**Calculated density and volume per atom for crystals of three elements**

The table below lists the density and volume per atom of 14 crystals of three elements, calculated with rVV10 in the unnamed code. The column of mean atomic masses is derived from the formulas and is independent of the calculations.

```
crystal    structure  density (g/cm³)  volume per atom (Å³)  mean atomic mass (u)
B2AsN           Imm2             3.29                  13.9                    28
BiSeBr          Pnma             6.63                  30.7                   123
TiSnSe4       Pmc2_1             5.29                  25.2                    80
TiGeTe6         C2/m             5.97                  30.8                   111
H8Se3C16  P2_12_12_1             2.30                  11.7                    16
H12C20S          P-1             1.42                  10.1                     9
H6C13S4          P-1             1.67                  12.6                    13
GeSnO2        Pmn2_1             4.96                  18.7                    56
WTeSe             Cm             8.99                  24.0                   130
CdHgO2          Pmmn             9.95                  14.4                    86
CaCdO2        P4/mmm             5.54                  13.8                    46
Si3Sn4C9        P3m1             5.19                  13.3                    42
Ta3CN2           R32            14.21                  11.4                    97
NbSiC2        P6_3mc             4.76                  12.7                    36
```

Sorting the table by volume per atom shows the mean atomic mass changing in the same direction in most cases, if not in all. Not every pair follows it, however. For B2AsN the volume per atom is 13.9 Å³ and for Ta3CN2 it is 11.4 Å³, so B2AsN has the larger volume per atom, but its mean atomic mass of 28 u is lower than the 97 u found for Ta3CN2. Separating out the 6 crystals that contain carbon gives a mean volume per atom of 12.0 Å³ for that group and 21.4 Å³ for the remainder. The largest volume per atom in the set belongs to TiGeTe6 (30.8 Å³), and the smallest belongs to H12C20S (10.1 Å³).